### Calculated bulk modulus and band gap for crystals that contain bismuth

The table below lists bulk modulus and band gap for 13 crystals that contain bismuth, calculated with PBE+D3(BJ) in the unnamed code. The mean atomic mass in the table is not a result of the calculations. It follows directly from the chemical formula.

<table>
<tr><th>crystal</th><th>bulk modulus (GPa)</th><th>band gap (eV)</th><th>mean atomic mass (u)</th></tr>
<tr><td>AuBiO2 (P4mm)</td><td>67.7</td><td>0.00</td><td>109</td></tr>
<tr><td>Bi2S (P-3m1)</td><td>48.7</td><td>0.00</td><td>150</td></tr>
<tr><td>BiAsTe2 (P3m1)</td><td>47.2</td><td>0.00</td><td>135</td></tr>
<tr><td>NbIr2BiS8 (Pmn2_1)</td><td>46.6</td><td>0.00</td><td>79</td></tr>
<tr><td>Bi2TeSe (P3m1)</td><td>41.2</td><td>0.00</td><td>156</td></tr>
<tr><td>BiSbSe3 (R3m)</td><td>40.3</td><td>0.00</td><td>114</td></tr>
<tr><td>Bi3SbS6 (R-3m)</td><td>37.5</td><td>0.39</td><td>94</td></tr>
<tr><td>BiSbS3 (C2/m)</td><td>37.3</td><td>0.27</td><td>85</td></tr>
<tr><td>ScBiTe3 (R3m)</td><td>36.9</td><td>0.46</td><td>127</td></tr>
<tr><td>Bi4Te3S3 (P2/m)</td><td>34.9</td><td>0.15</td><td>131</td></tr>
<tr><td>BiSbS3 (P2_1/m)</td><td>32.8</td><td>0.49</td><td>85</td></tr>
<tr><td>TiBiO3 (R-3)</td><td>31.6</td><td>0.78</td><td>61</td></tr>
<tr><td>BiAsF10 (P4/m)</td><td>16.9</td><td>2.40</td><td>39</td></tr>
</table>

The highest bulk modulus in the table is that of AuBiO2, at 67.7 GPa, and the lowest is that of BiAsF10, at 16.9 GPa. The data indicate that a lower bulk modulus is usually found alongside a larger band gap. One departure from this concerns Bi3SbS6 and Bi4Te3S3. Although the band gap of Bi3SbS6 is larger, at 0.39 eV against 0.15 eV, its bulk modulus is higher, at 37.5 GPa against 34.9 GPa.